### Exercise: comparing elastic constant C11, elastic constant C44 and lattice parameter a across crystals with the Heusler structure

Here are 11 crystals with the Heusler structure together with their elastic constant C11, elastic constant C44 and lattice parameter a. These values are calculated, not measured: the method is SevenNet-0, and the program is SevenNet 0.13.0.

| crystal | C11 (GPa) | C44 (GPa) | a (Å) |
|---|---|---|---|
| ZnFeCo2 | 192.99 | 86.0 | 5.7260 |
| Co2ReSi | 279.22 | 48.7 | 5.7263 |
| LiIr2Si | 283.91 | 86.2 | 5.8202 |
| CdFeCo2 | 204.20 | 60.7 | 5.9556 |
| FeCo2Pb | 177.43 | 37.1 | 6.0774 |
| VCr2Sn | 227.09 | 0.6 | 6.0878 |
| LiGa2Pt | 95.51 | 40.5 | 6.1818 |
| HfNi2Sb | 152.06 | 22.1 | 6.2757 |
| LiGa2Au | 54.24 | 10.7 | 6.4002 |
| CuAg2Sn | 63.22 | 19.6 | 6.5981 |
| Li2InCd | 31.65 | 18.3 | 6.6889 |

In most rows, the elastic constant C11 is lower when the lattice parameter a is larger. This is a tendency rather than a strict rule. A departure from this is found for LiIr2Si and ZnFeCo2. Although the lattice parameter a of LiIr2Si is larger (5.8202 Å versus 5.7260 Å), its elastic constant C11 is higher (283.91 GPa versus 192.99 GPa). The largest lattice parameter a in the table belongs to Li2InCd (6.6889 Å). The smallest belongs to ZnFeCo2 (5.7260 Å).